Crystals of space group Im-3m that contain tungsten: lattice parameter a and density

The following table gives lattice parameter a and density for 8 crystals of space group Im-3m that contain tungsten, as calculated by LAMMPS at the EAM level. The mean atomic mass listed for each crystal follows directly from its formula.

```
crystal	a (Å)	density (g/cm³)	mean atomic mass (u)
TiW7	6.355	17.273	166.8
Au3W5	6.472	18.503	188.8
Fe5W3	5.924	13.274	103.8
W3Mo5	6.328	13.519	128.9
Ta5W3	6.485	17.730	182.0
Ag5W3	6.440	13.562	136.4
Au5W3	6.491	18.658	192.0
CoW7	6.290	17.956	168.2
```

In most cases, the higher the mean atomic mass, the higher the density. Ta5W3 departs from the tendency relative to CoW7: mean atomic mass 182.0 u against 168.2 u, density 17.730 g/cm³ against 17.956 g/cm³. Its density is thus lower although its mean atomic mass is higher. Density follows from two quantities: the mean atomic mass and the volume per atom. In units of u and Å³, their ratio times 1.6605 is the density in g/cm³. Among the crystals listed, density is highest for Au5W3 and lowest for Fe5W3, with 18.658 g/cm³ and 13.274 g/cm³ respectively.